Films with (100) faces: density of states near the Fermi level, mean nearest-neighbour distance and net spin moment per atom

Calculated with PBEsol in the unnamed code: density of states near the Fermi level, mean nearest-neighbour distance and net spin moment per atom of 18 films with (100) faces.

```
crystal             crystal structure                     film  DOS within 0.2 eV of the Fermi level (states/eV per atom)  mean nearest-neighbour distance (Å)  net moment per atom (μB)
MnFe3Ni(100)                        –  12 Å, Mn at the surface                                                       1.48                                2.392                      1.95
FeNi(100)                        C2/m                    4.1 Å                                                       1.16                                2.388                      1.77
Fe3CoNi3(100)                    Imm2                    4.9 Å                                                       1.23                                2.381                      1.72
Fe2Co3NiPt(100)                     –  10 Å, Pt at the surface                                                       1.01                                2.438                      1.62
Fe3Co4Ni6Cu2(100)                   –  11 Å, Cu at the surface                                                       0.99                                2.428                      1.21
MnFeB2(100)                    Pmn2_1                    4.4 Å                                                       0.63                                1.922                      0.85
Nd2CuO4(100)                   I4/mmm                    5.8 Å                                                       1.28                                2.101                      0.79
MnP(100)                            –   10 Å, P at the surface                                                       0.81                                2.252                      0.75
Mg3Fe3Br2F10(100)                   –  10 Å, Br at the surface                                                       0.58                                2.070                      0.65
Co2Si(100)                       Pnma                    4.8 Å                                                       1.14                                2.271                      0.63
FeP(100)                         Pnma                    5.1 Å                                                       0.70                                2.216                      0.60
CoCu2(100)                       C2/m                   18.4 Å                                                       0.98                                2.448                      0.49
FeCoTe2(100)                     Imm2                    9.8 Å                                                       0.86                                2.454                      0.41
ThFe2Si2(100)                  I4/mmm                    4.0 Å                                                       0.73                                2.372                      0.33
CoCu4(100)                          –   7 Å, Cu at the surface                                                       0.88                                2.456                      0.31
Ba2CoAg2Se2O2(100)             I4/mmm                    6.0 Å                                                       0.34                                2.372                      0.29
Fe2SbAs3(100)                       –  10 Å, Sb at the surface                                                       0.66                                2.343                      0.17
CaCo2P2(100)                   I4/mmm                    7.6 Å                                                       0.52                                2.262                      0.00
```

MnFe3Ni(100) has the largest net spin moment per atom in the table, 1.95 μB. CaCo2P2(100) has the smallest, 0.00 μB. Density of states near the Fermi level and net spin moment per atom tend to rise together. A higher density of states near the Fermi level usually comes with a larger net spin moment per atom. The tendency does not always hold. For CoCu2(100), the density of states near the Fermi level is higher than for MnFeB2(100) (0.98 states/eV per atom against 0.63 states/eV per atom), and still its net spin moment per atom is smaller (0.49 μB against 0.85 μB). Split the table into the 5 crystals that contain nickel and the rest. The mean net spin moment per atom is 1.65 μB in the first group and 0.48 μB in the second.